**Calculated elastic constant C13, bulk modulus and density of states near the Fermi level for crystals that contain nitrogen**

Calculated data: elastic constant C13, bulk modulus and density of states near the Fermi level of 8 crystals that contain nitrogen. Method: PBEsol. Program: VASP.

| crystal | structure | C13 (GPa) | bulk modulus (GPa) | DOS within 0.2 eV of the Fermi level (states/eV per atom) |
|---|---|---|---|---|
| CdGeN2 | P3m1 | 88 | 130.22 | 0.13 |
| Hf2AlN | P6_3/mmc | 105 | 166.94 | 0.34 |
| Sc2InBiN4 | P4/mmm | 97 | 168.95 | 0.13 |
| Al2CuSiN4 | P-6m2 | 108 | 210.81 | 0.18 |
| Zr2TiN3 | I4/mmm | 111 | 267.05 | 0.37 |
| HfTaCN | P4/mmm | 121 | 314.97 | 0.31 |
| TaNb2CN2 | P3m1 | 135 | 327.57 | 0.40 |
| NbMo2CN2 | P3m1 | 211 | 357.96 | 0.32 |

Mean density of states near the Fermi level: 0.34 states/eV per atom for the 3 crystals that contain carbon, 0.23 states/eV per atom for the rest. The density of states near the Fermi level follows the elastic constant C13 in most cases. A higher elastic constant C13 tends to mean a higher density of states near the Fermi level. Compare HfTaCN with Hf2AlN. HfTaCN has the higher elastic constant C13 (121 GPa against 105 GPa), but its density of states near the Fermi level is lower (0.31 states/eV per atom against 0.34 states/eV per atom).